Table of aluminium vacancies in crystals that contain arsenic with maximum shift of a host atom, outward shift of the neighbours and maximum gap near the Fermi level

I computed maximum shift of a host atom, outward shift of the neighbours and maximum gap near the Fermi level for 12 aluminium vacancies in crystals that contain arsenic with PBEsol, using VASP. The results are in the table.

```
crystal       crystal structure                                                                 defect  max. shift of a host atom (Å)  mean outward shift of neighbours (Å)  max. gap near the Fermi level (eV)
Al3As2P                    P3m1                    Al vacancy (next to 3 As and 1 P), cell of 23 atoms                          0.170                                  -0.2                                 1.0
Al4Ga4AsP7                 P3m1                             Al vacancy (site 2 of 4), cell of 47 atoms                          0.205                                  -0.2                                 0.9
Al3AsP2                    P3m1                    Al vacancy (next to 3 As and 1 P), cell of 23 atoms                          0.206                                  -0.2                                 0.8
Al5SbAs4                  I-4m2                             Al vacancy (site 2 of 3), cell of 29 atoms                          0.222                                  -0.2                                 0.9
Ga3AlAs4                   I222  Al vacancy, +0.5% biaxial strain in the (100) plane, cell of 31 atoms                          0.232                                  -0.2                                 0.5
GaAl3As4                     Cm                             Al vacancy (site 3 of 3), cell of 31 atoms                          0.276                                  -0.3                                 1.1
AlAs                   wurtzite                                           Al vacancy, cell of 35 atoms                          0.327                                  -0.2                                 1.5
AlInAs2                   P-4m2  Al vacancy, −2.4% biaxial strain in the (001) plane, cell of 31 atoms                          0.370                                  -0.4                                 0.5
Al4Sb3As                     Cm                             Al vacancy (site 4 of 4), cell of 31 atoms                          0.417                                  -0.4                                 0.5
Al4GaSb2As3                Imm2                   Al vacancy (next to 2 As and 2 Sb), cell of 29 atoms                          0.465                                  -0.3                                 0.3
Al3In2Sb3As2                 Cm                             Al vacancy (site 1 of 3), cell of 29 atoms                          0.475                                  -0.3                                 0.3
Al2SbAs                   P-4m2                                           Al vacancy, cell of 31 atoms                          0.518                                  -0.3                                 0.2
```

The maximum shift of a host atom and the outward shift of the neighbours tend to move in opposite directions here. One exception: the Al vacancy in Al3In2Sb3As2 has a larger maximum shift of a host atom than the Al vacancy in AlInAs2, 0.475 Å against 0.370 Å, but its outward shift of the neighbours is larger, -0.3 Å against -0.4 Å. 3 crystals contain phosphorus. Their maximum shift of a host atom averages 0.194 Å, against 0.367 Å for the remaining ones.